Below are calculated values of the change in volume per atom, density of states near the Fermi level and distance to the site's neighbours for 6 point defects in crystals that contain niobium. The method is vdW-DF-C09, and the program is SIESTA 5.4.2.

| crystal | crystal structure | defect | change in volume (%) | DOS within 0.4 eV of the Fermi level (states/eV per atom) | mean distance to neighbours (Å) |
|---|---|---|---|---|---|
| TaNbRu2 | P4/mmm | 25% W, −0.8% biaxial strain in the (001) plane | 0.3 | 0.9 | 2.65 |
| NbS2 | CdI2 type | 12.5% Se | 2.4 | 0.5 | 2.61 |
| NbWSe2S2 | P-6m2 | 12.5% As | -0.7 | 0.4 | 2.67 |
| NbWTeSe3 | Pm | 16.7% P | -1.1 | 0.4 | 2.46 |
| NbMnBr6 | P-31m | 5.56% S | -0.8 | 0.3 | 2.32 |
| HfNbSiGeO8 | I-4m2 | 12.5% N | -0.4 | 0.0 | 1.71 |

At the top of the range in density of states near the Fermi level stands TaNbRu2 with 25% W, with 0.9 states/eV per atom. At the bottom stands HfNbSiGeO8 with 12.5% N, with 0.0 states/eV per atom. The table shows a link between the two properties. A higher density of states near the Fermi level mostly comes with a larger distance to the site's neighbours. NbS2 with 12.5% Se does not fit the pattern when set beside NbWSe2S2 with 12.5% As. Its density of states near the Fermi level is higher (0.5 states/eV per atom against 0.4 states/eV per atom). Its distance to the site's neighbours is smaller (2.61 Å against 2.67 Å).